Table of defect formation energy and maximum shift of a host atom for point defects in crystals that contain tin

Below are the defect formation energy and maximum shift of a host atom of 12 point defects in crystals that contain tin. All values were calculated with PBEsol, using Quantum ESPRESSO.

```
crystal,crystal structure,defect,defect formation energy (eV),max. shift of a host atom (Å)
TiSn3S8,R-3m,"Sn interstitial, cell of 25 atoms",-0.84,0.30
Sn3N4,P6_3/m,"N interstitial, cell of 29 atoms",0.71,2.66
Zr3Sn,Pm-3n,"Zr-on-Sn antisite, cell of 32 atoms",-0.34,0.05
SnPbTeSe,R3m,"Te vacancy, cell of 27 atoms",1.71,0.38
BaSnO3,cubic perovskite,"Sn vacancy, cell of 34 atoms",10.64,0.19
Sn2PbTe2Se,P3m1,"Pb vacancy, cell of 23 atoms",1.19,0.22
Si2Ge3Sn,Cm,"Sn-on-Si antisite (next to 2 Ge, 1 Si and 1 Sn), cell of 36 atoms",0.23,0.17
GeSn3Te4,R3m,"Ge vacancy, cell of 31 atoms",0.46,0.26
Si5SnC6,P31m,"C-on-Si antisite (site 2 of 2), cell of 36 atoms",3.20,0.23
Si2GeSn,P-4m2,"Si-on-Sn antisite, cell of 32 atoms",-0.27,0.17
CdCu2SnSe4,I-42m,"Sn interstitial, cell of 33 atoms",1.80,1.83
Zr2NiPdSn2,R3m,"Sn-on-Ni antisite, cell of 24 atoms",4.15,0.25
```

Highest value of defect formation energy: the Sn vacancy in BaSnO3, 10.64 eV. Lowest value: the Sn interstitial in TiSn3S8, −0.84 eV. For these crystals, the maximum shift of a host atom gives no clear indication of the defect formation energy.

Convention: neutral defects, with energies for atoms exchanged with the pure elements.